Using CHGNet 0.3.0 in the chgnet package, we computed the minimum optical phonon frequency and elastic constant C13 of 16 crystals of space group R-3. The table summarizes these results.

```
crystal	min. optical phonon at Γ (cm⁻¹)	C13 (GPa)
Mn3SO6	105	173
Y2ZnNiO6	129	110
Li2NbBiO6	-121	110
In6MoO12	20	102
Mn3SeO6	94	101
Li2NbVO6	-230	98
Li2TaSbO6	-102	93
Li2TaNbO6	-47	92
La2CdNiO6	84	91
Li2NbSbO6	111	91
CrIn6O12	-137	89
Na2TaOsO6	62	83
Na2VOsO6	31	83
La2YAlO6	68	83
La2NiHgO6	79	76
La2FeBiO6	-32	54
```

The elastic constant C13 reaches its maximum of 173 GPa for Mn3SO6. Its minimum, 54 GPa, belongs to La2FeBiO6. Knowing the minimum optical phonon frequency of a crystal here does not indicate its elastic constant C13 in any clear way. For the 4 crystals that contain lanthanum, the elastic constant C13 averages 76 GPa. For the others, it averages 102 GPa. We report imaginary phonon frequencies as negative numbers in the table. Any such entry marks the structure as unstable in its present form.